Calculated transverse speed of sound, shear modulus, minimum optical phonon frequency and band gap of crystals of four elements

Calculated transverse speed of sound, shear modulus, minimum optical phonon frequency and band gap are tabulated for 16 crystals of four elements. Calculations were done with PBEsol in VASP.

| crystal | structure | transverse speed of sound (km/s) | shear modulus (GPa) | min. optical phonon at Γ (cm⁻¹) | band gap (eV) |
|---|---|---|---|---|---|
| CdCoNiGe | P4mm | 2.463 | 57.80 | 98.0 | 0.00 |
| Zr2Hf2CN3 | P-3m1 | 3.952 | 162.96 | 101.2 | 0.00 |
| ZrSi2GeO8 | P-1 | 5.184 | 138.37 | −97.6 | 2.53 |
| Hf2NiPtSn2 | R3m | 2.515 | 75.60 | 90.4 | 0.59 |
| ScZn2PN4 | I-4 | 3.816 | 70.54 | 161.4 | 2.17 |
| FePdAs2Se2 | P2_1 | 3.292 | 84.51 | 115.5 | 0.29 |
| BeCd3Se2S2 | Cmm2 | 2.098 | 22.34 | 47.9 | 1.26 |
| ScAlGa2O6 | R-3 | 4.485 | 100.01 | 138.6 | 3.73 |
| Be2GeSnAs4 | I-4 | 3.042 | 46.99 | 82.8 | 0.55 |
| LiBiTeSe | Pmn2_1 | 1.504 | 14.81 | 26.6 | 0.75 |
| Mg3HgSe2S2 | Cmm2 | 1.963 | 15.89 | 41.4 | 1.47 |
| HfV2CN2 | I4/mmm | 4.040 | 147.91 | 126.3 | 0.00 |
| YScAl2N4 | C2/m | 4.927 | 116.31 | 187.7 | 0.65 |
| NiRuSiGe | Pmn2_1 | 3.534 | 101.81 | 102.0 | 0.00 |
| Zn3PbSe2S2 | Cmm2 | 1.581 | 14.01 | 34.7 | 0.70 |
| ZnAlAsSe | R3m | 2.753 | 34.21 | 61.8 | 1.33 |

A tendency is seen: as the transverse speed of sound rises, the shear modulus mostly rises with it. Compare YScAl2N4 (transverse speed of sound 4.927 km/s, shear modulus 116.31 GPa) with Zr2Hf2CN3 (transverse speed of sound 3.952 km/s, shear modulus 162.96 GPa). YScAl2N4 has the higher transverse speed of sound, yet the lower shear modulus. A mean transverse speed of sound of 1.881 km/s is found for the 3 crystals that contain sulfur, against 3.501 km/s for the rest. The highest transverse speed of sound is found for ZrSi2GeO8 (5.184 km/s), the lowest for LiBiTeSe (1.504 km/s).

Any frequency given as negative is imaginary. The presence of such a mode indicates that the structure is unstable in this form.